Results for crystals that contain gallium: elastic constant C12, Young's modulus, elastic constant C44 and elastic constant C11

Using UPET 0.3.1 at the PET-OMat-S level, we obtain the elastic constant C12, Young's modulus, elastic constant C44 and elastic constant C11 of 10 crystals that contain gallium, listed in the table.

<table>
<tr><th>crystal</th><th>C12 (GPa)</th><th>Young's modulus (GPa)</th><th>C44 (GPa)</th><th>C11 (GPa)</th></tr>
<tr><td>Ga2IrRu (P4/mmm)</td><td>141</td><td>228.7</td><td>80</td><td>338.49</td></tr>
<tr><td>Y3Sc3GaN7 (R3m)</td><td>115</td><td>235.2</td><td>87</td><td>319.56</td></tr>
<tr><td>GaCo3N (Pm-3m)</td><td>111</td><td>219.4</td><td>69</td><td>339.07</td></tr>
<tr><td>ScGaIn3N5 (R3m)</td><td>89</td><td>145.1</td><td>47</td><td>214.43</td></tr>
<tr><td>HfZnGa (P-62m)</td><td>61</td><td>134.9</td><td>69</td><td>171.75</td></tr>
<tr><td>AlGa5As2P4 (P3m1)</td><td>35</td><td>99.9</td><td>35</td><td>120.68</td></tr>
<tr><td>Ga3InBSb5 (R3m)</td><td>30</td><td>63.0</td><td>22</td><td>79.88</td></tr>
<tr><td>Al2GaIn2Sb5 (R3m)</td><td>28</td><td>57.3</td><td>20</td><td>75.49</td></tr>
<tr><td>Ga2HgS4 (I-4)</td><td>25</td><td>54.4</td><td>30</td><td>54.14</td></tr>
<tr><td>GaInBi2 (P3m1)</td><td>25</td><td>39.2</td><td>13</td><td>53.83</td></tr>
</table>

The elastic constant C12 and the Young's modulus tend to move together: where the elastic constant C12 is higher, the Young's modulus is usually higher too. A comparison of Ga2IrRu and Y3Sc3GaN7 runs against this tendency. Ga2IrRu has the higher elastic constant C12 of the two (141 GPa against 115 GPa), while its Young's modulus (228.7 GPa) is lower than that of Y3Sc3GaN7 (235.2 GPa). For the 3 crystals that contain nitrogen, the mean elastic constant C12 is 105 GPa, compared with 49 GPa for the rest.